Table of band gaps for crystals of space group Pmm2

This table holds calculated band gaps for 6 crystals of space group Pmm2. The method is WC, and the program is SIESTA. Before these calculations, the structures had been relaxed with LDA. The mean atomic mass is read off the formula. It is not an output of the calculations.

| crystal | band gap (eV) | mean atomic mass (u) |
|---|---|---|
| ZrHf3O8 | 4.33 | 62.9 |
| Hf3SnO8 | 2.79 | 65.2 |
| Hf3TiO8 | 2.76 | 59.3 |
| ZrHf2TiO8 | 2.74 | 52.0 |
| Ti2AlGa | 0.00 | 48.1 |
| Hf2TiNbO8 | 0.00 | 52.1 |

Crystals with a larger band gap mostly have a higher mean atomic mass too. ZrHf3O8 and Hf3SnO8 go against this. ZrHf3O8 has the larger band gap, 4.33 eV to 2.79 eV, while its mean atomic mass of 62.9 u is lower than the 65.2 u of Hf3SnO8. Same band gap within a small margin, 2.79 eV for Hf3SnO8 and 2.74 eV for ZrHf2TiO8, but a clear gap in mean atomic mass: 65.2 u and 52.0 u.